For 13 crystals that contain sodium, density and band gap were calculated with r2SCAN using the unnamed plane-wave code and are tabulated below.

```
crystal	structure	density (g/cm³)	band gap (eV)
NaCl	P6_3/mmc	1.80	5.5
BaNaBr3	cubic perovskite	2.71	3.6
NaI	zinc blende	2.80	4.4
NaCaBr3	cubic perovskite	2.80	3.8
NaF	CsCl type	3.20	7.1
NaSnF3	cubic perovskite	3.32	1.1
NaI	rock salt	3.69	4.5
NaCu	CsCl type	3.76	0.0
Na2GaCd	P6_3/mmc	3.81	0.0
NaFe2P2	P-3m1	4.17	0.0
NaHgF3	cubic perovskite	5.12	0.9
NaBi	P4/mmm	6.83	0.0
NaRu3	Cu3Au type	9.43	0.0
```

Crystals with a larger band gap mostly have a lower density. Compared with BaNaBr3, NaF has the larger band gap (7.1 eV against 3.6 eV), yet its density of 3.20 g/cm³ is higher than the 2.71 g/cm³ of BaNaBr3.